Phosphorus-doped crystals that contain germanium: calculated change in volume per atom, maximum gap near the Fermi level and distance to the site's neighbours

The table lists the change in volume per atom, maximum gap near the Fermi level and distance to the site's neighbours of 7 phosphorus-doped crystals that contain germanium, as calculated with r2SCAN in VASP.

| crystal | crystal structure | defect | change in volume (%) | max. gap near the Fermi level (eV) | mean distance to neighbours (Å) |
|---|---|---|---|---|---|
| GeO2 | P4_12_12 | P-doped, cell of 24 atoms | 0.59 | 3.92 | 1.54 |
| SiGe5C6 | P31m | P-doped, cell of 36 atoms | 3.45 | 2.36 | 2.23 |
| HfGeO4 | I4_1/a | P-doped, cell of 24 atoms | 5.60 | 1.78 | 2.19 |
| Si4Ge | Cm | P-doped, cell of 30 atoms | -0.78 | 0.84 | 2.36 |
| Si3Ge2 | Cm | P-doped, cell of 30 atoms | -0.61 | 0.66 | 2.37 |
| Si5Ge9 | R3m | P-doped, cell of 42 atoms | -0.31 | 0.36 | 2.40 |
| SiGe7 | Cm | P-doped, cell of 32 atoms | 0.85 | 0.35 | 2.43 |

Crystals with a larger maximum gap near the Fermi level tend to have a smaller distance to the site's neighbours. An exception is found in P-doped SiGe5C6 and P-doped HfGeO4: although the maximum gap near the Fermi level of P-doped SiGe5C6 is larger (2.36 eV against 1.78 eV), its distance to the site's neighbours is larger than that of P-doped HfGeO4 (2.23 Å against 2.19 Å). The largest maximum gap near the Fermi level in the table belongs to P-doped GeO2, at 3.92 eV, and the smallest to P-doped SiGe7, at 0.35 eV.